Mean nearest-neighbour distance, Fermi velocity, density of states near the Fermi level and density for a set of crystals of three elements

This table holds calculated mean nearest-neighbour distance, Fermi velocity, density of states near the Fermi level and density for 13 crystals of three elements. The method is r2SCAN, the program GPAW.

```
crystal,structure,mean nearest-neighbour distance (Å),mean Fermi velocity (×10⁵ m/s),DOS within 0.2 eV of the Fermi level (states/eV per atom),density (g/cm³)
CdSnS2,P4/mmm,2.8059,6.90,0.2,5.53
Li2AuSn,F-43m,2.8122,10.85,0.2,7.99
Li2PdSb,F-43m,2.7544,8.19,0.3,6.25
Li2CdSn,Heusler,2.8954,9.40,0.3,5.44
ZrWC,P3m1,2.1924,2.19,0.3,11.05
Al2TeS,P4/mmm,2.7782,8.85,0.3,4.13
Al2CoRh,Heusler,2.5268,3.99,0.3,7.21
Li2AlPd,F-43m,2.6326,9.02,0.3,4.35
GaInSb2,R-3m,2.9132,8.95,0.6,6.91
Pt2SeO,P4/mmm,2.4418,7.50,0.6,13.18
CuAgPt2,P4/mmm,2.7379,4.93,0.7,15.53
FeCo2Pd,C2/m,2.5235,4.14,0.7,9.23
NbWSi2,R-3m,2.5183,5.01,0.7,8.48
```

The largest mean nearest-neighbour distance in the table belongs to GaInSb2, 2.9132 Å, the smallest to ZrWC, 2.1924 Å. In most cases, the crystals with the larger mean nearest-neighbour distance also have the higher Fermi velocity. Exceptions exist. For CdSnS2, the mean nearest-neighbour distance is 2.8059 Å and the Fermi velocity 6.90 ×10⁵ m/s, for Li2AlPd they are 2.6326 Å and 9.02 ×10⁵ m/s, so the mean nearest-neighbour distance of CdSnS2 is larger while its Fermi velocity is lower. CdSnS2 and Li2AuSn have nearly the same mean nearest-neighbour distance, 2.8059 Å and 2.8122 Å, but clearly different Fermi velocities, 6.90 ×10⁵ m/s and 10.85 ×10⁵ m/s.